Mean nearest-neighbour distance, density of states near the Fermi level and work function of films that contain sulfur

The table lists mean nearest-neighbour distance, density of states near the Fermi level and work function for 11 films that contain sulfur, all calculated at the LDA level with SIESTA 5.4.2.

```
crystal	crystal structure	film	mean nearest-neighbour distance (Å)	DOS within 0.2 eV of the Fermi level (states/eV per atom)	work function (eV)
Cr3Te2S(10-10)	–	10 Å, S at the surface	2.6511	0.72	4.73
ScS(001)	rock salt	12.9 Å	2.5025	0.50	3.06
BaNiS2(100)	P4/nmm	10.8 Å	2.4280	0.54	3.96
TiS(11-20)	WC type	11.3 Å	2.4112	0.81	3.59
Ni3TeS2(001)	–	14 Å, Te at the surface	2.2813	0.70	4.15
Co3Se3S(001)	–	11 Å, S at the surface	2.2135	0.97	5.34
NiS(001)	–	14 Å, S at the surface	2.1850	0.80	5.40
ZnNiS4(010)	P2_1/c	11.4 Å	2.1762	0.46	4.94
Ni3S2(0001)	R32	7.0 Å	2.1758	1.05	5.45
Ir2SO3(100)	–	9 Å, S at the surface	1.9858	0.50	5.60
Ru2SO3(100)	–	9 Å, S at the surface	1.9635	0.75	5.60
```

Crystals with a larger mean nearest-neighbour distance mostly have a smaller work function, though not in every case. Cr3Te2S(10-10) and TiS(11-20) go against this: Cr3Te2S(10-10) has the larger mean nearest-neighbour distance (2.6511 Å against 2.4112 Å), yet its work function is larger, 4.73 eV against 3.59 eV.